I ran rev-vdW-DF2 calculations in Quantum ESPRESSO for 8 crystals that contain tellurium, and the table below gives the minimum direct gap, effective electron mass and formation energy that came out of them.

| crystal | minimum direct gap (eV) | electron mass (mₑ) | formation energy (eV/atom) |
|---|---|---|---|
| W2Te3S (Cm) | 0.982 | 0.60 | -0.2295 |
| ScSiTe3 (P-31m) | 0.860 | 0.48 | -0.6772 |
| Ge3Te2Se (P3m1) | 0.690 | 0.28 | -0.1523 |
| Ge8TeSe4S3 (Pm) | 0.737 | 0.25 | -0.2715 |
| Ge8Te2Se5S (Pm) | 0.653 | 0.22 | -0.2086 |
| Ge4TeSe3 (P4mm) | 0.547 | 0.20 | -0.2040 |
| Y2Ge2Te5 (P-3m1) | 0.937 | 0.20 | -0.7990 |
| Ge4Te2SeS (P2_1/m) | 0.547 | 0.18 | -0.1894 |

- The formation energy and the minimum direct gap broadly run against each other here, so that a higher formation energy usually comes with a smaller minimum direct gap.
- An example that does not follow the pattern is W2Te3S, whose formation energy of -0.2295 eV/atom exceeds the -0.6772 eV/atom of ScSiTe3, while the minimum direct gap of W2Te3S (0.982 eV) is larger than that of ScSiTe3 (0.860 eV).
- The mean minimum direct gap is 0.635 eV for the 5 crystals that contain selenium and 0.926 eV for all the others.